## Band gap and surface energy of films that contain aluminium

Listed here are 11 films that contain aluminium, each with its band gap and surface energy as calculated in VASP at the PBEsol level.

| crystal | crystal structure | film | band gap (eV) | surface energy (J/m²) |
|---|---|---|---|---|
| LiAlS2(11-20) | R3m | 11.3 Å | 2.2 | 0.36 |
| LuAl3(0001) | P6_3/mmc | 6.9 Å | 0.0 | 1.34 |
| AlNi(10-10) | R-3m | 4.7 Å | 0.0 | 1.71 |
| AlGa4As4P(100) | Imm2 | 6.0 Å | 0.2 | 0.80 |
| AlInO3(11-20) | R3m | 9.7 Å | 1.4 | 1.39 |
| Al3Ni(11-20) | R-3m | 8.5 Å | 0.0 | 1.43 |
| Al4AsP3(11-20) | R3m | 3.9 Å | 2.1 | 0.76 |
| Al4NiHg(11-20) | R-3m | 4.1 Å | 0.0 | 1.23 |
| Ti2AlSi3(010) | Amm2 | 5.4 Å | 0.0 | 2.38 |
| AlCu(010) | P2_1/m | 5.4 Å | 0.0 | 1.51 |
| TiNbAl2Ru4(11-20) | R-3m | 10.7 Å | 0.0 | 2.69 |

The band gap and the surface energy broadly move in opposite directions here, with a larger band gap typically paired with a lower surface energy. The tendency does not hold for AlInO3(11-20) and Al4NiHg(11-20). Although the band gap of AlInO3(11-20) is larger (1.4 eV against 0.0 eV), its surface energy is higher than that of Al4NiHg(11-20) (1.39 J/m² against 1.23 J/m²). The surface energy ranges from 0.36 J/m² for LiAlS2(11-20) up to 2.69 J/m² for TiNbAl2Ru4(11-20).